Below are the density of states near the Fermi level and work function of 8 films with (110) faces. The calculations used PBEsol as implemented in VASP 6.6.1.

```
crystal,crystal structure,film,DOS within 0.2 eV of the Fermi level (states/eV per atom),work function (eV)
LaMg2Ag4Pb(110),–,"10 Å, Pb at the surface",0.3,3.8
Sc3In2S5(110),–,"9 Å, In at the surface",0.3,3.7
Ga2Cu(110),–,"10 Å, Ga at the surface",0.3,4.5
AlPd(110),–,"10 Å, Al at the surface",0.4,4.6
AlPt(110),CsCl type,4.3 Å,0.5,5.0
NiCu5(110),P4/mmm,3.6 Å,0.8,4.9
AlCoCu(110),I4mm,6.0 Å,1.0,4.8
Ta(110),bcc,18.5 Å,1.3,4.8
```

The work function and the density of states near the Fermi level tend to rise together: a larger work function usually comes with a higher density of states near the Fermi level. AlPt(110) and Ta(110) go against this tendency. AlPt(110) has the larger work function (5.0 eV against 4.8 eV), yet its density of states near the Fermi level is lower: 0.5 states/eV per atom against 1.3 states/eV per atom.